I calculated the mean nearest-neighbour distance and density of 14 crystals that contain lanthanum with PBE, using CP2K, and collected the results in the table below. The mean atomic mass follows from the chemical formula alone, so it is not a computed result. As is usual for PBE, the volumes are slightly larger than measured and the densities correspondingly slightly lower.

```
crystal              mean nearest-neighbour distance (Å)  mean atomic mass (u)  density (g/cm³)
LaYGa2O6 (R32)                                      2.07                    46            6.467
LaV2BiO8 (I-4m2)                                    1.85                    48            5.217
NaLaO2 (I4_1/amd)                                   2.45                    48            4.780
CaLa2NbO6 (P2_1/c)                                  2.16                    51            5.809
LaYO3 (P-6m2)                                       2.35                    55            4.365
La3NbO7 (Cmmm)                                      2.18                    57            5.974
LaSc2S4I (P4/mmm)                                   2.62                    60            3.244
La2Ni4Si3Ge (Amm2)                                  2.52                    67            6.583
LaSiGe (P6_3/mmc)                                   2.78                    80            5.652
LaMg (CsCl type)                                    3.47                    82            4.223
La2Ru6SiGe3 (P-6m2)                                 2.62                    94            8.817
LaTaSe4 (Cmc2_1)                                    2.62                   106            6.563
CsLaZnTe3 (Cmcm)                                    3.01                   120            4.881
LaIr2As2 (P4/nmm)                                   2.66                   135           11.685
```

In this table LaMg reaches the largest mean nearest-neighbour distance, 3.47 Å, while LaV2BiO8 has the smallest mean nearest-neighbour distance, 1.85 Å. Crystals with a higher mean atomic mass mostly have a larger mean nearest-neighbour distance as well.

Compare LaTaSe4 with LaSiGe. With 106 u against 80 u, LaTaSe4 has a higher mean atomic mass, yet its mean nearest-neighbour distance of 2.62 Å is smaller than the 2.78 Å of LaSiGe. I see the same kind of exception for LaIr2As2 and LaMg. With 135 u, LaIr2As2 has a higher mean atomic mass than LaMg with 82 u, but its mean nearest-neighbour distance of 2.66 Å is smaller than the 3.47 Å of LaMg.